# Crystals of space group P6/mmm compared by elastic constant C11 and Young's modulus

For 16 crystals of space group P6/mmm we have calculated the elastic constant C11 and Young's modulus with PET-OMat-S, using UPET, and the results are collected in the following table.

| crystal | C11 (GPa) | Young's modulus (GPa) |
|---|---|---|
| RbLi4La | 20 | 13.69 |
| LaTiPb4 | 71 | 23.89 |
| BaTiGa4 | 82 | 67.18 |
| LaCu3Sn2 | 99 | 70.60 |
| ThCu2 | 149 | 69.58 |
| YMn2Al3 | 162 | 136.34 |
| NaRu3Si2 | 178 | 145.28 |
| LaNi2Si3 | 181 | 142.85 |
| PrNi2Si3 | 196 | 154.60 |
| CaHfPd10 | 211 | 138.47 |
| GdNi2Si3 | 224 | 178.93 |
| SrZrNi10 | 226 | 175.61 |
| CaHfNi10 | 251 | 195.04 |
| CaHfPt10 | 273 | 184.75 |
| YPt4B | 289 | 173.75 |
| Co6MoSi6 | 362 | 335.62 |

We can see a general tendency here: where the Young's modulus is higher, the elastic constant C11 is mostly higher as well. The tendency does not hold for NaRu3Si2 and CaHfPd10. With a higher Young's modulus (145.28 GPa against 138.47 GPa), NaRu3Si2 still has a lower elastic constant C11 (178 GPa against 211 GPa). A further exception appears when we compare GdNi2Si3 with YPt4B. Although GdNi2Si3 has a higher Young's modulus than YPt4B, 178.93 GPa as opposed to 173.75 GPa, its elastic constant C11 is lower, at 224 GPa compared with 289 GPa.